In this exercise we examine 10 silicon vacancies in crystals that contain carbon. The table reports their outward shift of the neighbours and gap between filled and empty levels, each calculated with PBEsol as implemented in VASP.

| crystal | crystal structure | defect | mean outward shift of neighbours (Å) | gap between filled and empty levels (eV) |
|---|---|---|---|---|
| SiSn3C4 | P-43m | Si vacancy, cell of 31 atoms | 0.4 | 0.000 |
| Hf2Si3C5 | P3m1 | Si vacancy (site 3 of 3), cell of 29 atoms | 0.3 | 0.000 |
| Si8Ge3C5 | P-4 | Si vacancy (4-fold site), cell of 31 atoms | 0.3 | 0.000 |
| Si3SnC4 | Cm | Si vacancy (site 3 of 3), cell of 31 atoms | 0.5 | 0.000 |
| Si7SnC8 | Cm | Si vacancy (site 3 of 7), cell of 31 atoms | 0.4 | 0.063 |
| Si5PbC6 | Cm | Si vacancy (site 4 of 5), cell of 23 atoms | 0.2 | 0.080 |
| TiSi2C3 | P3m1 | Si vacancy (site 2 of 4), cell of 47 atoms | 0.4 | 0.335 |
| SiC | P3m1 | Si vacancy (site 1 of 5), cell of 39 atoms | 0.3 | 0.360 |
| TiSi4C5 | R3m | Si vacancy (site 1 of 4), cell of 39 atoms | 0.3 | 0.768 |
| ZrSiC2 | P3m1 | Si vacancy (site 2 of 2), cell of 31 atoms | 0.5 | 0.789 |

No clear tendency links the gap between filled and empty levels with the outward shift of the neighbours in this set of crystals. If we separate the 3 crystals that contain tin from the rest, we find a mean gap between filled and empty levels of 0.021 eV for them and of 0.333 eV for the others.